# Crystals of three elements and their calculated densities of states near the Fermi level

In a series of VASP calculations with r2SCAN, the densities of states near the Fermi level were determined for 12 crystals of three elements, and the table summarizes the outcome. As a preliminary step, the crystal structures had been relaxed with rev-vdW-DF2, and these structures were then used unchanged. The mean atomic mass listed for each crystal follows from its formula alone and does not come from the calculations.

| crystal | DOS within 0.2 eV of the Fermi level (states/eV per atom) | mean atomic mass (u) |
|---|---|---|
| InPbTe (R-3m) | 0.189 | 149.9 |
| TaReTe4 (P-6m2) | 0.740 | 146.3 |
| CrSbI (P-6m2) | 0.754 | 100.2 |
| HfPdSe4 (P2/m) | 0.180 | 100.1 |
| NbReS4 (P-6m2) | 0.708 | 67.9 |
| Si2SnC (R3m) | 0.276 | 46.7 |
| NbPC (R-3m) | 0.437 | 45.3 |
| InBN2 (P-6m2) | 0.121 | 38.4 |
| Si3PbC6 (R3m) | 0.171 | 36.4 |
| B3SbN4 (Pmm2) | 0.202 | 26.3 |
| InB3N4 (Pmm2) | 0.083 | 25.4 |
| Si4GeC5 (R3m) | 0.156 | 24.5 |

The calculated density of states near the Fermi level reaches its largest value for CrSbI, namely 0.754 states/eV per atom, and its smallest for InB3N4, namely 0.083 states/eV per atom. The density of states near the Fermi level and the mean atomic mass broadly rise together: crystals whose density of states near the Fermi level is higher usually also have a higher mean atomic mass. One pair that departs from this trend is NbReS4 and InPbTe. Although the density of states near the Fermi level of NbReS4 is higher (0.708 states/eV per atom compared with 0.189 states/eV per atom), its mean atomic mass of 67.9 u is lower than the 149.9 u found for InPbTe. Another exception is found when NbPC is compared with HfPdSe4. With 0.437 states/eV per atom against 0.180 states/eV per atom, NbPC has the higher density of states near the Fermi level of the two, yet its mean atomic mass is lower, namely 45.3 u as opposed to 100.1 u for HfPdSe4.